For 14 point defects in crystals that contain gallium we ran PET-OMat-S calculations in UPET 0.3.1. The table shows the resulting outward shift of the neighbours, maximum shift of a host atom and defect formation energy.

<table>
<tr><th>crystal</th><th>crystal structure</th><th>defect</th><th>mean outward shift of neighbours (Å)</th><th>max. shift of a host atom (Å)</th><th>defect formation energy (eV)</th></tr>
<tr><td>AlGa2P3</td><td>P3m1</td><td>P vacancy (site 4 of 6), cell of 35 atoms</td><td>−0.16</td><td>0.20</td><td>3.091</td></tr>
<tr><td>GaInAs2</td><td>P3m1</td><td>In-on-Ga antisite, cell of 36 atoms</td><td>0.13</td><td>0.13</td><td>0.100</td></tr>
<tr><td>Al2GaIn2As5</td><td>R3m</td><td>Ga-on-In antisite (site 2 of 2), cell of 30 atoms</td><td>−0.14</td><td>0.15</td><td>−0.319</td></tr>
<tr><td>Ga3Pt2</td><td>P-3m1</td><td>Ga vacancy (6-fold site), cell of 29 atoms</td><td>0.02</td><td>0.12</td><td>0.090</td></tr>
<tr><td>LiGaSe2</td><td>R3m</td><td>Se vacancy (next to 1 Ga and 3 Li), cell of 27 atoms</td><td>−0.01</td><td>0.56</td><td>1.145</td></tr>
<tr><td>Hf2GaSb3</td><td>P-4m2</td><td>Sb-on-Hf antisite, cell of 24 atoms</td><td>0.10</td><td>0.17</td><td>2.998</td></tr>
<tr><td>GaIn4As5</td><td>R3m</td><td>As vacancy (site 2 of 5), cell of 29 atoms</td><td>−0.22</td><td>0.30</td><td>2.074</td></tr>
<tr><td>AlGa3P4</td><td>Pmm2</td><td>Al-on-P antisite (next to 4 Ga), cell of 32 atoms</td><td>0.11</td><td>0.12</td><td>2.924</td></tr>
<tr><td>ZnGa2O4</td><td>spinel</td><td>Zn vacancy, cell of 27 atoms</td><td>0.12</td><td>0.12</td><td>6.114</td></tr>
<tr><td>Ga7Te10</td><td>R32</td><td>Ga vacancy (site 1 of 3), cell of 33 atoms</td><td>0.14</td><td>1.42</td><td>0.991</td></tr>
<tr><td>GaInSb2</td><td>P-4m2</td><td>Ga vacancy, cell of 31 atoms</td><td>−0.31</td><td>0.33</td><td>1.871</td></tr>
<tr><td>GaInAsN</td><td>R3m</td><td>As-on-Ga antisite, cell of 28 atoms</td><td>−0.09</td><td>0.09</td><td>1.660</td></tr>
<tr><td>SrLaGaO4</td><td>Imm2</td><td>Ga-on-Sr antisite, −1.5% biaxial strain in the (100) plane, cell of 35 atoms</td><td>−0.01</td><td>0.38</td><td>4.365</td></tr>
<tr><td>AlGa4P5</td><td>Cm</td><td>P vacancy (site 4 of 5), cell of 29 atoms</td><td>−0.14</td><td>0.21</td><td>3.183</td></tr>
</table>

We do not see any clear link between maximum shift of a host atom and outward shift of the neighbours for these crystals. The mean outward shift of the neighbours is −0.13 Å for the 5 crystals that contain indium and 0.02 Å for all others. All defects here are neutral. Their energies refer to atoms exchanged with the pure elements.